### A comparison of defect formation energy and density of states near the Fermi level among point defects in crystals that contain magnesium

The table below lists the defect formation energy and density of states near the Fermi level of 8 point defects in crystals that contain magnesium, calculated with PBE in GPAW.

| crystal | crystal structure | defect | defect formation energy (eV) | DOS within 0.4 eV of the Fermi level (states/eV per atom) |
|---|---|---|---|---|
| Li3Mg2 | C2/m | Li-on-Mg antisite, cell of 35 atoms | -0.080 | 0.46 |
| Mg5In | P-62m | Mg vacancy (next to 2 In and 10 Mg), cell of 35 atoms | 0.588 | 0.37 |
| MgAl2 | I4/mmm | Al vacancy, cell of 26 atoms | 0.703 | 0.43 |
| LiMg | Amm2 | Mg vacancy, −1.5% biaxial strain in the (10-10) plane, cell of 31 atoms | 0.722 | 0.45 |
| MgFeO2 | R-3m | O interstitial, cell of 29 atoms | 1.610 | 0.31 |
| Mg2CdPI2Cl | P4/mmm | P-on-I antisite, cell of 28 atoms | 2.296 | 0.27 |
| Li2Mg4NiPt | R-3m | Mg-on-Pt antisite, cell of 32 atoms | 2.758 | 0.41 |
| Mg6CdFeO8 | P4/mmm | Fe-on-Mg antisite (site 3 of 3), cell of 32 atoms | 3.506 | 0.18 |

Crystals with a higher defect formation energy tend to have a lower density of states near the Fermi level, though not without exceptions. The Mg vacancy in LiMg goes against the trend when set beside the Mg vacancy in Mg5In. Its defect formation energy is higher, 0.722 eV against 0.588 eV, while its density of states near the Fermi level is higher, 0.45 states/eV per atom against 0.37 states/eV per atom.

Likewise, the Mg-on-Pt antisite in Li2Mg4NiPt has a higher defect formation energy than the O interstitial in MgFeO2 (2.758 eV and 1.610 eV), and yet the density of states near the Fermi level is higher for the Mg-on-Pt antisite in Li2Mg4NiPt, with 0.41 states/eV per atom as opposed to 0.31 states/eV per atom for the O interstitial in MgFeO2. Of all the crystals in the table, the Fe-on-Mg antisite in Mg6CdFeO8 has the highest defect formation energy (3.506 eV) and the Li-on-Mg antisite in Li3Mg2 has the lowest defect formation energy (-0.080 eV). Here the defects carry no charge, and the energies refer to atoms taken from or given to the pure elements.